## Computed band gaps across crystals of space group C2/m

The following table gathers 20 crystals of space group C2/m, together with their band gaps as calculated at the PBEsol+D3(BJ) level in GPAW 26.7.0. Before these calculations, all structures were relaxed with a different method, PBE+D3(BJ). Unlike the other columns, the mean atomic mass was not calculated but simply follows from the formula of each crystal. As is usual for PBEsol+D3(BJ), the calculated band gaps tend to be smaller than the measured ones.

\begin{tabular}{lrr}
\hline
crystal & mean atomic mass (u) & band gap (eV) \\
\hline
Bi4Te4SeS & 145.7 & 0.000 \\
BiSbTe3 & 142.7 & 0.000 \\
Bi2Sb4Te6Se3 & 127.2 & 0.000 \\
Bi2Sb4Te3Se6 & 117.4 & 0.264 \\
CdPTe3 & 105.2 & 0.260 \\
As2Te2Se & 96.8 & 0.000 \\
InSbSe3 & 94.7 & 0.000 \\
SbBr3 & 90.4 & 2.120 \\
LiBiBr4 & 89.3 & 2.311 \\
GeSn2Se6 & 87.1 & 0.000 \\
SbSeS & 77.6 & 0.530 \\
InAuCl4 & 75.6 & 0.812 \\
InS & 73.4 & 0.683 \\
Sb2S3 & 67.9 & 0.692 \\
InSbS3 & 66.6 & 0.000 \\
LiBiCl4 & 59.6 & 2.707 \\
Mg2CdCl6 & 41.5 & 4.021 \\
CaMg2Cl6 & 33.5 & 4.960 \\
Li2P3 & 21.4 & 0.733 \\
MgZnH4O4 & 15.8 & 2.903 \\
\hline
\end{tabular}

Averaged over the 3 crystals that contain magnesium, the band gap comes to 3.961 eV, compared with 0.654 eV for the rest of the table. There is a general tendency in the table for the mean atomic mass to decrease as the band gap increases. Not every pair follows the trend. Compare SbBr3 and InSbS3: the band gap is 2.120 eV for SbBr3 and 0.000 eV for InSbS3, while the mean atomic mass is 90.4 u and 66.6 u, so here the mean atomic mass is higher for the crystal whose band gap is larger.